## Calculated maximum atomic spin moment, gap between filled and empty levels and maximum shift of a host atom for point defects in crystals that contain silicon

The table below lists maximum atomic spin moment, gap between filled and empty levels and maximum shift of a host atom for 6 point defects in crystals that contain silicon, all calculated with LDA in VASP 6.6.1.

```
crystal    crystal structure                                               defect  max. spin moment of an atom (μB)  gap between filled and empty levels (eV)  max. shift of a host atom (Å)
Si3N4                  I-43d                          N vacancy, cell of 27 atoms                               0.1                                     0.000                          0.077
MgSiO3                  Pnma                         Mg vacancy, cell of 39 atoms                               0.2                                     0.000                          0.123
Mg2SiSnN4                I-4           Mg vacancy (site 1 of 2), cell of 31 atoms                               0.3                                     0.046                          0.198
Si9Ge3N16                 P1           N vacancy (site 7 of 16), cell of 27 atoms                               0.2                                     0.084                          0.145
TiSiN2O                 P2_1  N vacancy (next to 1 Si and 2 Ti), cell of 29 atoms                               0.4                                     0.216                          0.244
SiGeN2O                   Cc                     N interstitial, cell of 31 atoms                               0.4                                     0.956                          1.454
```

Of all the crystals listed, the N interstitial in SiGeN2O has the largest maximum shift of a host atom (1.454 Å) and the N vacancy in Si3N4 the smallest (0.077 Å). In most cases a larger maximum shift of a host atom goes along with a larger maximum atomic spin moment. For maximum shift of a host atom, the mean is 0.607 Å across the 3 crystals that contain oxygen and 0.140 Å across the others.